## Ionisation energy and minimum direct gap of single layers

This brief covers 7 single layers. Their ionisation energy and minimum direct gap were calculated with HSEsol, run in the unnamed code. Before the calculations, the structures were relaxed using PBEsol.

```
crystal    ionisation energy (eV)  minimum direct gap (eV)
AlBr3                        7.84                     5.32
IrBr3                        6.68                     3.19
Y2Sb4Te9                     5.51                     1.45
Bi2Sb4Te9                    5.35                     1.31
Sc2Sb4Te9                    5.25                     1.28
In2Sb4Te9                    5.15                     0.40
WMoTe4                       5.15                     1.61
```

The mean ionisation energy is 5.31 eV over the 4 crystals that contain antimony and 6.56 eV over the remainder. The ionisation energy and the minimum direct gap broadly move together: crystals with a higher ionisation energy generally have a larger minimum direct gap. For Bi2Sb4Te9 and WMoTe4 the order is different: Bi2Sb4Te9 has the higher ionisation energy (5.35 eV versus 5.15 eV), while its minimum direct gap (1.31 eV) is smaller than that of WMoTe4 (1.61 eV).